The table lists the mean nearest-neighbour distance, formation energy and density of states near the Fermi level of 11 crystals that contain hafnium, calculated with PBEsol in VASP 6.6.1.

<table>
<tr><th>crystal</th><th>structure</th><th>mean nearest-neighbour distance (Å)</th><th>formation energy (eV/atom)</th><th>DOS within 0.2 eV of the Fermi level (states/eV per atom)</th></tr>
<tr><td>Hf2GaAgO6</td><td>P4/mmm</td><td>2.163</td><td>-2.048</td><td>0.440</td></tr>
<tr><td>HfTi3N4</td><td>Cmmm</td><td>2.129</td><td>-1.939</td><td>0.405</td></tr>
<tr><td>HfAg2PbO4</td><td>P-3m1</td><td>2.093</td><td>-1.313</td><td>0.398</td></tr>
<tr><td>HfTiMo2N4</td><td>Pmm2</td><td>2.135</td><td>-1.214</td><td>0.285</td></tr>
<tr><td>Zr2HfSiN2</td><td>Amm2</td><td>2.237</td><td>-1.086</td><td>0.531</td></tr>
<tr><td>Hf3AlN2</td><td>Immm</td><td>2.235</td><td>-0.980</td><td>0.296</td></tr>
<tr><td>HfMoSiN</td><td>R3m</td><td>2.266</td><td>-0.687</td><td>0.740</td></tr>
<tr><td>HfRuWN3</td><td>I4mm</td><td>2.027</td><td>-0.504</td><td>0.517</td></tr>
<tr><td>HfNiGe2</td><td>Pmn2_1</td><td>2.466</td><td>-0.434</td><td>0.384</td></tr>
<tr><td>HfVSi2</td><td>R-3m</td><td>2.520</td><td>-0.410</td><td>0.820</td></tr>
<tr><td>HfNbRe2</td><td>C2/m</td><td>2.734</td><td>-0.144</td><td>0.533</td></tr>
</table>

Of all the crystals listed, HfNbRe2 has the highest formation energy (-0.144 eV/atom) and Hf2GaAgO6 the lowest (-2.048 eV/atom). A higher formation energy mostly goes with a larger mean nearest-neighbour distance in this table. HfRuWN3 goes against this tendency. Its formation energy is higher than that of Hf2GaAgO6 (-0.504 eV/atom against -2.048 eV/atom), yet its mean nearest-neighbour distance, 2.027 Å, is smaller than the 2.163 Å of Hf2GaAgO6.